## Values of effective electron mass, minimum direct gap and density for crystals of space group P3m1

For 17 crystals of space group P3m1, the table gives the effective electron mass, minimum direct gap and density, all calculated in GPAW 26.7.0 at the r2SCAN level.

```
crystal     electron mass (mₑ)  minimum direct gap (eV)  density (g/cm³)
AlGa2P3                  0.374                    2.368            3.489
GaBP2                    0.309                    1.240            3.698
Si7SnC8                  0.382                    2.954            3.864
Al2GaN3                  0.261                    3.552            4.210
Mg3HgTe2S2               0.178                    1.048            4.327
AlCuNF                   0.499                    1.626            4.385
BeCdSeS                  0.193                    1.562            4.590
MgPbTeSe                 0.384                    2.080            4.956
Cd6Te3Se2S               0.094                    0.539            5.545
Zn5HgTe3S3               0.137                    0.511            5.580
B3Sb2As                  0.303                    1.242            5.861
InBN2                    0.201                    1.200            6.080
ZnHgSe2                  0.042                    0.309            6.778
MgPb2Se2S                0.270                    1.053            6.845
LuScO3                   1.006                    4.409            7.477
CuBiNF                   0.766                    0.836            7.575
ZrHfSnO6                 0.776                    3.674            8.233
```

The effective electron mass and the minimum direct gap mostly move together, so a larger effective electron mass usually means a larger minimum direct gap. Compare CuBiNF with Al2GaN3. Although the effective electron mass of CuBiNF is larger (0.766 mₑ against 0.261 mₑ), its minimum direct gap is smaller, at 0.836 eV against 3.552 eV. At 1.006 mₑ, the effective electron mass of LuScO3 is the largest effective electron mass here. The smallest effective electron mass is that of ZnHgSe2, at 0.042 mₑ.